### Ionisation energy, electron affinity, mean nearest-neighbour distance and minimum direct gap for films with (111) faces

Here we look at 7 films with (111) faces. For each one, the table gives the ionisation energy, electron affinity, mean nearest-neighbour distance and minimum direct gap, calculated with PBE using the unnamed plane-wave code.

```
crystal        crystal structure                     film  ionisation energy (eV)  electron affinity (eV)  mean nearest-neighbour distance (Å)  minimum direct gap (eV)
Tl2SnCl6(111)              Fm-3m                   11.9 Å                   7.359                     4.7                                 2.66                    2.619
CdF2(111)                      –   10 Å, F at the surface                   8.281                     5.2                                 2.37                    3.403
SrF2(111)               fluorite                   10.2 Å                   7.663                     1.4                                 2.52                    6.389
Cs2SnI6(111)               Fm-3m                   20.9 Å                   5.701                     5.3                                 3.19                    0.404
Li2Se(111)          antifluorite                   17.4 Å                   4.592                     1.4                                 2.58                    3.218
Cd3Cl2F4(111)                  –  10 Å, Cl at the surface                   8.167                     5.3                                 2.43                    2.879
Cd3Br2F4(111)                  –  10 Å, Br at the surface                   7.123                     5.1                                 2.46                    2.067
```

The largest mean nearest-neighbour distance belongs to Cs2SnI6(111) (3.19 Å), and the smallest to CdF2(111) (2.37 Å). There is a tendency here: a higher ionisation energy usually goes along with a smaller mean nearest-neighbour distance. Tl2SnCl6(111) and Li2Se(111) go against this. With 7.359 eV, Tl2SnCl6(111) has the higher ionisation energy (for Li2Se(111) it is 4.592 eV), but the mean nearest-neighbour distance of Tl2SnCl6(111), 2.66 Å, is larger than that of Li2Se(111), 2.58 Å.